# Survey of iodine-doped crystals: distance to the site's neighbours and maximum gap near the Fermi level

The table lists the distance to the site's neighbours and maximum gap near the Fermi level of 10 iodine-doped crystals, all calculated with r2SCAN+D3(BJ) in the unnamed plane-wave code.

\begin{tabular}{lrrrr}
\hline
crystal & crystal structure & defect & mean distance to neighbours (Å) & max. gap near the Fermi level (eV) \\
\hline
AlS & P6\_3mc & I-doped, cell of 48 atoms & 2.765 & 1.338 \\
Bi2SeO2 & I4/mmm & I-doped, cell of 25 atoms & 3.605 & 1.008 \\
HfSe2 & CdI2 type & I-doped, cell of 27 atoms & 2.963 & 0.895 \\
SnSeS & P2/m & I-doped, cell of 24 atoms & 3.037 & 0.914 \\
BiS2 & C2/m & I-doped, cell of 36 atoms & 2.883 & 0.717 \\
CdS & wurtzite & I-doped, cell of 48 atoms & 2.981 & 1.622 \\
Bi2Se3 & R-3m & I-doped, cell of 35 atoms & 3.198 & 0.722 \\
CaLa2S4 & I-42d & I-doped, cell of 28 atoms & 3.254 & 2.428 \\
GaS & P6\_3/mmc & I-doped, cell of 32 atoms & 2.812 & 1.208 \\
Cd2SeS & P-4m2 & I-doped, cell of 32 atoms & 3.015 & 1.250 \\
\hline
\end{tabular}

In this table, the distance to the site's neighbours and the maximum gap near the Fermi level show no clear relation. For the maximum gap near the Fermi level, the mean is 0.816 eV over the 3 crystals that contain bismuth and 1.379 eV over all others.